## Mean nearest-neighbour distance, elastic constant C11 and elastic constant C44 across crystals of space group Pm-3m that contain boron

For 10 crystals of space group Pm-3m that contain boron, the mean nearest-neighbour distance, elastic constant C11 and elastic constant C44 were calculated with PBEsol. The calculations were run in VASP, and the results are collected in the table below.

```
crystal	mean nearest-neighbour distance (Å)	C11 (GPa)	C44 (GPa)
Sc3BBi	2.507	195.13	57.20
YAg3B	2.393	220.95	17.20
Ti3PbB	2.330	282.48	67.22
LaRh3B	2.287	326.74	55.51
MgNi3B	2.069	343.44	24.38
YRh3B	2.247	384.29	77.19
BaB6	1.940	398.17	107.62
ScRh3B	2.205	434.19	83.62
CaB6	1.860	440.39	39.40
EuB6	1.852	455.74	61.49
```

The elastic constant C11 ranges from 195.13 GPa for Sc3BBi to 455.74 GPa for EuB6. Crystals with a higher elastic constant C11 tend to have a smaller mean nearest-neighbour distance.

The tendency does not hold for YRh3B and MgNi3B. Of the two, YRh3B has the higher elastic constant C11, at 384.29 GPa compared with 343.44 GPa. Its mean nearest-neighbour distance, however, is larger: 2.247 Å compared with 2.069 Å. The series ScRh3B 434.19 GPa, YRh3B 384.29 GPa, LaRh3B 326.74 GPa shows the elastic constant C11 decreasing steadily as one element moves down its group.